# Volume per atom, formation energy, minimum optical phonon frequency and density for a set of crystals of space group Immm that contain oxygen

The table below lists the volume per atom, formation energy, minimum optical phonon frequency and density of 11 crystals of space group Immm that contain oxygen, which we calculate with MACE-MPA-0 in MACE 0.3.16.

```
crystal    volume per atom (Å³)  formation energy (eV/atom)  min. optical phonon at Γ (cm⁻¹)  density (g/cm³)
Hf2SiSnO8                11.411                     -2.9056                            54.86            7.661
HfNb3O8                  12.407                     -2.8338                            69.35            6.527
Si3SnO8                   9.204                     -2.4232                            26.96            4.976
HfGe3O8                  10.470                     -2.1996                            83.16            6.931
Sr2PdO3                  15.629                     -2.1787                           -80.86            5.838
La2TaN3O                 14.954                     -1.8748                           -92.71            8.198
Lu2TaN3O                 13.249                     -1.7468                          -217.65           10.544
Sc2TaN3O                 12.795                     -1.5474                          -219.51            6.098
CuPb2O3                  15.634                     -0.9440                          -125.48            9.310
PdPb2O3                  16.149                     -0.9137                          -123.88            9.748
TaAl2N3O                 12.346                     -0.6988                          -343.52            5.629
```

- HfGe3O8 has the highest minimum optical phonon frequency in the table, 83.16 cm⁻¹, and TaAl2N3O has the lowest, -343.52 cm⁻¹.
- In most cases, a crystal with a higher minimum optical phonon frequency has a lower formation energy.
- HfGe3O8 and Hf2SiSnO8 go against this tendency: HfGe3O8 has the higher minimum optical phonon frequency (83.16 cm⁻¹ against 54.86 cm⁻¹), yet its formation energy is higher (-2.1996 eV/atom against -2.9056 eV/atom).
- PdPb2O3 and Lu2TaN3O form a further exception: PdPb2O3 has the higher minimum optical phonon frequency (-123.88 cm⁻¹ against -217.65 cm⁻¹), yet its formation energy of -0.9137 eV/atom is higher than the -1.7468 eV/atom of Lu2TaN3O.
- Splitting the table, we find a mean minimum optical phonon frequency of 69.12 cm⁻¹ for the 3 crystals that contain hafnium and of -147.08 cm⁻¹ for the rest.

In the table, a negative frequency denotes an imaginary frequency, and an imaginary frequency shows that the structure is not stable in this form.